Listed here are the volume per atom, minimum direct gap and density of 17 crystals that contain hafnium. All values were obtained from PBEsol calculations run in GPAW 26.7.0.

| crystal | structure | volume per atom (Å³) | minimum direct gap (eV) | density (g/cm³) |
|---|---|---|---|---|
| HfGe3O8 | Immm | 10.319 | 1.5 | 7.032 |
| Hf3TiO8 | P-4m2 | 10.628 | 2.3 | 9.262 |
| ZrHf2SnO8 | I-42m | 11.121 | 3.8 | 8.647 |
| ZrHf2Si2GeN8 | C2 | 11.946 | 1.8 | 6.841 |
| Zr3HfO8 | C2/m | 12.612 | 3.6 | 6.366 |
| HfTiSnPbO6 | F-43m | 12.922 | 2.0 | 8.330 |
| BaSrHf2O6 | Imm2 | 14.050 | 3.9 | 8.012 |
| BaHf2PbO6 | Pmm2 | 14.376 | 3.7 | 9.211 |
| BaHfP2O8 | P-3m1 | 15.050 | 4.5 | 4.650 |
| HfC | zinc blende | 15.694 | 0.2 | 10.063 |
| Y2ZrHfO7 | Cm | 15.968 | 4.5 | 5.290 |
| HfSi2O6 | C222 | 17.201 | 5.2 | 3.547 |
| HfTiS4 | Pc | 17.991 | 0.6 | 5.455 |
| HfTiO4 | Pmc2_1 | 18.346 | 3.1 | 4.380 |
| HfSnO4 | Pmc2_1 | 18.824 | 2.8 | 5.310 |
| HfTiO4 | P6_3 | 27.153 | 4.1 | 2.959 |
| Cs4HfSnCl12 | R-3m | 30.584 | 3.0 | 3.783 |

The lowest density is obtained for HfTiO4 (P6_3) (2.959 g/cm³) and the highest density for HfC (10.063 g/cm³). Where a crystal has a higher density than another, its volume per atom is in most cases smaller. A counterexample is given by HfC and HfGe3O8. Although HfC has the higher density (10.063 g/cm³ against 7.032 g/cm³), a larger volume per atom is obtained for it (15.694 Å³ against 10.319 Å³). Density is mean atomic mass divided by volume per atom. HfC has the larger volume per atom, but its atoms are heavier on average (95 u compared with 44 u for HfGe3O8), and this is why HfC ends up the denser of the two.